**Effective electron mass, volume per atom and band gap across a set of crystals that contain strontium**

The table lists the effective electron mass, volume per atom and band gap of 8 crystals that contain strontium, all calculated with PBE in VASP.

```
crystal              electron mass (mₑ)  volume per atom (Å³)  band gap (eV)
SrHf2PbO6 (I4mm)                  0.424                  14.4           3.38
Sr3CdPtO6 (R-3c)                  0.397                  14.7           1.97
Sr3ZrSn2O9 (Cmmm)                 0.306                  14.1           2.30
Sr7CaZr8O24 (Pm-3m)               0.511                  14.5           3.31
Sr2MnHgO4 (P4/mmm)                0.434                  17.7           0.59
SrLuCuS3 (Cmcm)                   0.606                  21.4           1.32
BaSrTiPbO6 (Pmm2)                 0.680                  14.7           1.18
Sr2HfSnO6 (Fm-3m)                 0.345                  14.0           3.76
```

On the whole, the crystals with a larger band gap are the ones with a smaller volume per atom. Take SrHf2PbO6 and Sr3ZrSn2O9: the band gap is larger for SrHf2PbO6 (3.38 eV against 2.30 eV), but the volume per atom is larger (14.4 Å³ against 14.1 Å³). The band gap spans from Sr2MnHgO4, at 0.59 eV, to Sr2HfSnO6, at 3.76 eV.